The table lists 13 crystals of three elements with their effective electron mass, mean nearest-neighbour distance and minimum direct gap. I calculated all values with PBE in VASP 6.6.1.

```
crystal   structure  electron mass (mₑ)  mean nearest-neighbour distance (Å)  minimum direct gap (eV)
K5Sr2Sb3     I4/mmm                 0.2                                3.569                    0.481
Cu3Ag3N2      P-4m2                 0.6                                2.008                    0.605
ZnCdTe2       P-4m2                 0.1                                2.738                    0.714
Ti5SnN8        R-3m                 0.5                                1.997                    0.859
RbInTe2      I4/mcm                 0.3                                3.089                    1.339
RbBiS2         R-3m                 0.2                                2.996                    1.739
CaTa2O6    P4_2/mnm                 2.0                                2.035                    2.606
Na4AgCl5       Immm                 0.4                                2.822                    3.041
Sr2SBr2        Ibam                 0.4                                2.946                    3.109
HfSi3O8        Cmmm                 0.7                                1.825                    3.351
SrMgCl4        R-3m                 0.4                                2.709                    4.311
Si2CN4         Aea2                 1.1                                1.500                    4.416
CsSrCl3          P1                 0.4                                3.077                    5.162
```

K5Sr2Sb3 has the largest mean nearest-neighbour distance here (3.569 Å), while Si2CN4 has the smallest (1.500 Å). I see a tendency for a larger effective electron mass to go with a smaller mean nearest-neighbour distance. It is not without exceptions. Compare CsSrCl3 with ZnCdTe2: CsSrCl3 has the larger effective electron mass (0.4 mₑ versus 0.1 mₑ), but a mean nearest-neighbour distance (3.077 Å) that is larger than that of ZnCdTe2 (2.738 Å). The tendency also fails for CaTa2O6 and Ti5SnN8. I get 2.0 mₑ and 0.5 mₑ for the effective electron mass, so CaTa2O6 has the larger effective electron mass, but I get 2.035 Å and 1.997 Å for the mean nearest-neighbour distance, so its mean nearest-neighbour distance is larger.